# Values of degree of spin polarisation near the Fermi level and maximum atomic spin moment in crystals of three elements

This entry gives the calculated degree of spin polarisation near the Fermi level and maximum atomic spin moment for 12 crystals of three elements, obtained with BLYP in SIESTA. Before these calculations, a relaxation with PBE fixed the crystal structures. The formula of each crystal fixes its mean atomic mass, so this column is not a calculated result.

| crystal | structure | degree of spin polarisation (%) | max. spin moment of an atom (μB) | mean atomic mass (u) |
|---|---|---|---|---|
| TiVO4 | Cmmm | 100 | 0.948 | 27 |
| CrCuF4 | Cmmm | 98 | 2.921 | 32 |
| TiAl2Ni | I4/mmm | 18 | 0.881 | 40 |
| NbRuO4 | Cmmm | 42 | 0.700 | 43 |
| HfVO4 | Cmmm | 100 | 1.026 | 49 |
| VWO4 | Cmmm | 56 | 1.631 | 50 |
| MnCoNi2 | Pmmm | 24 | 3.201 | 58 |
| MnFeCo6 | P4/mmm | 20 | 2.591 | 58 |
| Co2NiAg | I4/mmm | 77 | 1.703 | 71 |
| MnFePd6 | P4/mmm | 21 | 4.034 | 94 |
| CrGeTe2 | Pnnm | 99 | 3.815 | 95 |
| MnPtSb | half-Heusler | 72 | 3.882 | 124 |

- In most pairs of crystals, the one with the higher mean atomic mass also has the larger maximum atomic spin moment.
- One exception involves HfVO4 and CrCuF4. The mean atomic mass of HfVO4 (49 u) exceeds that of CrCuF4 (32 u), while its maximum atomic spin moment (1.026 μB) is smaller than that of CrCuF4 (2.921 μB).
- The mean maximum atomic spin moment is 1.076 μB for the 4 crystals that contain oxygen and 2.878 μB for all other entries.
- MnFePd6 shows the largest maximum atomic spin moment in the table, at 4.034 μB, while NbRuO4 shows the smallest maximum atomic spin moment, at 0.700 μB.